Data set on crystals of space group Cmmm: formation energy, mean nearest-neighbour distance, minimum optical phonon frequency and maximum zone-centre phonon frequency without LO shift

In the table, 11 crystals of space group Cmmm are listed together with their formation energy, mean nearest-neighbour distance, minimum optical phonon frequency and maximum zone-centre phonon frequency without LO shift, obtained from SevenNet-l3i5+D3(BJ) calculations performed in SevenNet 0.13.0.

```
crystal     formation energy (eV/atom)  mean nearest-neighbour distance (Å)  min. optical phonon at Γ (cm⁻¹)  max. phonon at Γ, no LO shift (cm⁻¹)
ZrHfO4                          -3.459                               2.0938                              109                                   775
HfSiO4                          -3.008                               1.8515                              152                                   822
TiSiO4                          -2.848                               1.8256                              170                                   816
HfGeO4                          -2.594                               1.9447                              137                                   776
ZrGeO4                          -2.458                               1.9510                              129                                   759
HfTi2Pb3O9                      -2.434                               2.1042                             -178                                   790
SiGeO4                          -2.214                               1.8086                              183                                   873
SnSiO4                          -2.118                               1.8376                              136                                   822
Ti2SnPb3O9                      -2.056                               2.1019                             -143                                   760
SiGeSn2O8                       -1.899                               1.8690                              120                                   792
GePbO4                          -1.214                               1.9559                               73                                   677
```

Of the crystals listed, HfTi2Pb3O9 has the largest mean nearest-neighbour distance, 2.1042 Å, and SiGeO4 has the smallest mean nearest-neighbour distance, 1.8086 Å. An inverse relation between mean nearest-neighbour distance and minimum optical phonon frequency is observed: a larger mean nearest-neighbour distance mostly goes with a lower minimum optical phonon frequency. A counterexample is ZrHfO4, whose mean nearest-neighbour distance (2.0938 Å) is larger than that of GePbO4 (1.9559 Å) but whose minimum optical phonon frequency (109 cm⁻¹) is higher than the value for GePbO4 (73 cm⁻¹).

Negative frequencies in the table below stand for imaginary phonon modes. A structure with such modes is not stable in the form in which it was computed.